**Ionisation energy, electron affinity and band gap for a set of single layers**

We report the ionisation energy, electron affinity and band gap of 10 single layers. The values were obtained from r2SCAN calculations in GPAW 26.7.0. The crystal structures had been relaxed beforehand with a different method, PBE.

| crystal | ionisation energy (eV) | electron affinity (eV) | band gap (eV) |
|---|---|---|---|
| CuAuBr2O4 | 6.850 | 5.983 | 0.87 |
| In2TeSe | 5.440 | 3.760 | 1.68 |
| GaTe | 5.554 | 3.832 | 1.72 |
| HfPtSe4 | 5.806 | 4.681 | 1.13 |
| MgO | 5.192 | 1.683 | 3.51 |
| Bi2Se3 | 6.245 | 5.071 | 1.17 |
| Sc2Te2Se | 5.640 | 4.971 | 0.67 |
| ZrSnS4 | 6.943 | 6.327 | 0.62 |
| MoSe2 | 5.549 | 4.018 | 1.53 |
| ZrSe2 | 5.977 | 5.154 | 0.82 |

A larger electron affinity generally goes with a smaller band gap, although not in every case. CuAuBr2O4 and Sc2Te2Se run against this tendency. CuAuBr2O4 has the larger electron affinity of the two (5.983 eV against 4.971 eV), yet its band gap is larger (0.87 eV against 0.67 eV). MgO shows the largest band gap, 3.51 eV. At the other end, ZrSnS4 has the smallest band gap, 0.62 eV.